## Computed values of Poisson's ratio, minimum optical phonon frequency and Debye temperature for crystals of three elements

My calculations with PET-MAD-S 1.6 in UPET gave the Poisson's ratio, minimum optical phonon frequency and Debye temperature of the 15 crystals of three elements shown in the table. I added the mean atomic mass for comparison. It is taken from the formula and is not an output of the calculations.

```
crystal                Poisson's ratio  mean atomic mass (u)  min. optical phonon at Γ (cm⁻¹)  elastic Debye temperature (K)
La2BiTe (I4_1/amd)              0.3092                   154                            26.68                          173.8
In3Au2Pd (R3m)                  0.4690                   141                            29.63                           84.5
GeBiTe2 (P2/m)                  0.3431                   134                           -83.68                          164.1
HfPtSi (half-Heusler)           0.3274                   134                           183.44                          300.1
CsTlBr2 (P-3m1)                 0.3367                   124                            27.59                          102.2
TaAlRu (Amm2)                   0.3133                   103                            10.75                          366.7
ZrWC (P3m1)                     0.3735                    96                           120.44                          315.1
TiTa2Si2 (P4/mbm)               0.1988                    93                           107.83                          470.1
NbAlRu2 (Heusler)               0.2720                    81                           194.89                          477.4
ZrTaN2 (P-6m2)                  0.1893                    75                           153.62                          596.6
GeSn4C3 (Amm2)                  0.2943                    73                            54.67                          330.7
SrPbCl4 (R-3m)                  0.3501                    73                            44.02                          196.7
TaVN2 (Pmm2)                    0.1775                    65                           236.07                          717.3
Hf3Si3N8 (R3)                   0.2761                    52                            75.72                          481.2
Al5As2P3 (C2)                   0.2499                    38                           131.96                          463.6
```

In general I found that a higher Debye temperature goes together with a higher minimum optical phonon frequency, but not in every case. I noticed at least one case that does not fit. With 481.2 K, the Debye temperature of Hf3Si3N8 is higher than the 300.1 K of HfPtSi, but the minimum optical phonon frequency of Hf3Si3N8 is lower, at 75.72 cm⁻¹ against 183.44 cm⁻¹. TaAlRu and SrPbCl4 also do not follow the pattern. With 366.7 K, TaAlRu has the higher Debye temperature of the two (SrPbCl4 has 196.7 K), but its minimum optical phonon frequency is lower: 10.75 cm⁻¹ for TaAlRu and 44.02 cm⁻¹ for SrPbCl4. A note on reading the table: I wrote imaginary frequencies with a minus sign, so any negative value means the structure is unstable in this form.